### Tabulated mean nearest-neighbour distance and surface energy for films that contain germanium

The table that follows gives calculated values of mean nearest-neighbour distance and surface energy for 16 films that contain germanium. All calculations were run in UPET with PET-OMat-S.

| crystal | crystal structure | film | mean nearest-neighbour distance (Å) | surface energy (J/m²) |
|---|---|---|---|---|
| HfGe2(001) | Cmcm | 5.6 Å | 2.658 | 1.289 |
| Ge2TeSe(010) | Cm | 8.1 Å | 2.653 | 0.220 |
| TiNbGe2(010) | Cmmm | 9.4 Å | 2.635 | 0.900 |
| LaIrGe3(100) | I4mm | 11.2 Å | 2.599 | 0.922 |
| Cu3Ge(100) | Pmmn | 6.2 Å | 2.580 | 0.971 |
| Mo2SiGe(100) | P2_1 | 14.8 Å | 2.506 | 1.750 |
| TiSiGe(110) | F222 | 6.4 Å | 2.473 | 1.468 |
| Pt2SiGe(100) | Pmn2_1 | 5.5 Å | 2.434 | 1.181 |
| Fe2Co3Ge(10-10) | P-3m1 | 6.9 Å | 2.371 | 2.123 |
| CoGe(001) | P2_13 | 7.0 Å | 2.362 | 1.261 |
| Co2SiGe(100) | P2_1 | 13.6 Å | 2.332 | 1.398 |
| NiPdSiGe(010) | P2_1/m | 5.2 Å | 2.323 | 1.208 |
| Cu2GeSe2S(100) | Cmc2_1 | 11.5 Å | 2.303 | 0.147 |
| BeGeAsP(11-20) | R3m | 9.4 Å | 2.230 | 0.750 |
| HgGeAsN(11-20) | P3m1 | 5.8 Å | 2.050 | 0.331 |
| SiGeN2O(010) | Cm | 8.9 Å | 1.698 | 1.798 |

In this set, knowing the surface energy of a crystal says little about its mean nearest-neighbour distance. Of the crystals listed, HfGe2(001) has the largest mean nearest-neighbour distance, at 2.658 Å, and SiGeN2O(010) the smallest, at 1.698 Å.